The table summarizes SevenNet-l3i5 results from SevenNet 0.13.0 for the minimum optical phonon frequency, maximum zone-centre phonon frequency without LO shift, mean nearest-neighbour distance and formation energy of 10 crystals that contain titanium.

| crystal | min. optical phonon at Γ (cm⁻¹) | max. phonon at Γ, no LO shift (cm⁻¹) | mean nearest-neighbour distance (Å) | formation energy (eV/atom) |
|---|---|---|---|---|
| TiSiO4 (Pmma) | −73 | 1110 | 1.69 | −2.8932 |
| Ca2TiSnO6 (Amm2) | −37 | 763 | 2.01 | −2.5905 |
| Mg2HfTiO6 (P4/mmm) | −298 | 893 | 2.12 | −2.5416 |
| Ti4NbN5 (C2/m) | 131 | 581 | 2.12 | −1.6153 |
| Sr3Ti2NbO9 (P4/mmm) | 67 | 612 | 2.14 | −3.0210 |
| Zr2Hf2TiO10 (R-3m) | −165 | 642 | 2.15 | −3.2403 |
| HfTiC2 (Pmmn) | 125 | 678 | 2.21 | −0.9123 |
| TiIn3N4 (Pm-3m) | −227 | 461 | 2.30 | −0.0228 |
| TiNbSi3Ge (C2) | 126 | 419 | 2.58 | −0.5151 |
| ZrTiW2Si4 (Pmm2) | 57 | 387 | 2.59 | −0.3158 |

In this set the maximum zone-centre phonon frequency without LO shift and the mean nearest-neighbour distance pull in opposite directions: where the maximum zone-centre phonon frequency without LO shift is higher, the mean nearest-neighbour distance is mostly smaller. Still, there are departures from the trend, such as HfTiC2 and Ti4NbN5. Here HfTiC2 has the higher maximum zone-centre phonon frequency without LO shift, at 678 cm⁻¹ against 581 cm⁻¹, while its mean nearest-neighbour distance is larger, at 2.21 Å against 2.12 Å. Of all entries, TiSiO4 shows the highest maximum zone-centre phonon frequency without LO shift, 1110 cm⁻¹, and ZrTiW2Si4 the lowest, 387 cm⁻¹. Taken as a group, the 5 crystals that contain oxygen show a mean maximum zone-centre phonon frequency without LO shift of 804 cm⁻¹. For the remaining crystals the mean is 505 cm⁻¹.

Readers scanning the phonon table should treat any negative frequency as an imaginary one. Its presence shows that the structure cannot stay stable in this form.